# Longitudinal speed of sound, elastic constant C11 and elastic constant C33 of crystals of space group I4/mcm

This file covers 13 crystals of space group I4/mcm. Their longitudinal speed of sound, elastic constant C11 and elastic constant C33 are results of calculations with PET-OMAD-S in UPET, not measured values.

| crystal | longitudinal speed of sound (km/s) | C11 (GPa) | C33 (GPa) |
|---|---|---|---|
| TaV4Si3 | 6.7 | 394.2 | 313.33 |
| Ti5AlSb2 | 5.7 | 222.8 | 194.94 |
| Nb5Sn3 | 5.4 | 298.7 | 231.54 |
| Sc2Fe | 5.1 | 127.6 | 144.87 |
| Ta2Be | 4.6 | 282.2 | 258.47 |
| Hf2Si | 4.4 | 218.4 | 203.15 |
| KHF2 | 4.4 | 50.5 | 46.80 |
| Ta2Rh | 4.3 | 304.5 | 355.26 |
| Sc2Ir | 4.3 | 153.1 | 195.31 |
| Hf2Ge | 4.2 | 203.4 | 213.09 |
| KBrF4 | 3.3 | 28.5 | 36.03 |
| Ba5Ge3H | 2.7 | 40.9 | 33.29 |
| KAuF4 | 2.7 | 29.5 | 39.73 |

For the 3 crystals that contain fluorine, the longitudinal speed of sound averages 3.5 km/s. The other crystals average 4.7 km/s. Across the table, the elastic constant C11 mostly rises with the longitudinal speed of sound, though not in every case. Sc2Fe and Ta2Rh run against the tendency: with a longitudinal speed of sound of 5.1 km/s against 4.3 km/s, Sc2Fe has the higher longitudinal speed of sound, whereas its elastic constant C11, 127.6 GPa against 304.5 GPa, is lower. Another exception is found for KHF2 and Hf2Ge. Of the two, KHF2 has the higher longitudinal speed of sound, at 4.4 km/s against 4.2 km/s, while its elastic constant C11 (50.5 GPa) is lower than that of Hf2Ge (203.4 GPa).